Point defects in crystals that contain boron: defect formation energy and maximum shift of a host atom

We calculated defect formation energy and maximum shift of a host atom for 11 point defects in crystals that contain boron with PET-OMAD-S, running UPET. The values follow.

| crystal | crystal structure | defect | defect formation energy (eV) | max. shift of a host atom (Å) |
|---|---|---|---|---|
| Ti4BS2N | P-3m1 | B vacancy, cell of 31 atoms | 1.5 | 0.0 |
| WMoB4 | P-3m1 | Mo vacancy, cell of 47 atoms | 3.0 | 0.1 |
| NiB | Cmcm | Ni vacancy, cell of 23 atoms | 1.4 | 0.1 |
| TiWBSe | P-6m2 | Ti vacancy, cell of 31 atoms | 4.3 | 0.1 |
| MgHfB4 | Pmmm | B vacancy (site 1 of 2), cell of 23 atoms | 2.7 | 0.2 |
| AlGa2BAs4 | P3m1 | B-on-Ga antisite (site 1 of 2), cell of 32 atoms | 1.2 | 0.3 |
| GaB2As2N | P3m1 | B-on-Ga antisite, cell of 54 atoms | 1.5 | 0.3 |
| B3AsN2 | Imm2 | H interstitial, cell of 31 atoms | 1.9 | 0.6 |
| AlBAsN | Cm | Al vacancy, cell of 35 atoms | −0.5 | 1.4 |
| Be2B | antifluorite | N interstitial, cell of 49 atoms | −2.4 | 2.1 |
| Re7B3 | P6_3mc | Re interstitial, cell of 41 atoms | 8.2 | 2.3 |

In these data, defect formation energy does not follow maximum shift of a host atom in any clear way. The largest maximum shift of a host atom is that of the Re interstitial in Re7B3, at 2.3 Å, and the smallest is that of the B vacancy in Ti4BS2N, at 0.0 Å. Defect energies are for neutral defects, with atoms exchanged with the pure elements.